## Table of substitution energy and gap between filled and empty levels for iron-doped crystals that contain sulfur

For 6 iron-doped crystals that contain sulfur, I calculated the substitution energy and gap between filled and empty levels with r2SCAN+rVV10 in the unnamed plane-wave code, and the results are in the table below.

\begin{tabular}{lrrrr}
\hline
crystal & crystal structure & defect & substitution energy (eV) & gap between filled and empty levels (eV) \\
\hline
MoS2 & P6\_3/mmc & Fe-doped, +0.75\% biaxial strain in the (0001) plane, cell of 24 atoms & 3.251 & 0.10 \\
WMoSeS3 & P3m1 & Fe-doped, cell of 24 atoms & 3.230 & 0.00 \\
WS2 & P6\_3/mmc & Fe-doped, cell of 24 atoms & 3.067 & 0.00 \\
Cu2ZnSnS4 & I-42m & Fe-doped, cell of 32 atoms & 0.769 & 0.31 \\
CuInS2 & I-42d & Fe-doped, cell of 32 atoms & 0.654 & 0.27 \\
Cu2SiS3 & Cc & Fe-doped, cell of 36 atoms & 0.539 & 0.00 \\
\hline
\end{tabular}

On average, the gap between filled and empty levels is 0.19 eV for the 3 crystals that contain copper and 0.03 eV for the others. Between the substitution energy and the gap between filled and empty levels there is no clear connection in these results. These are neutral defects. The energies assume the atoms are exchanged with the pure elements.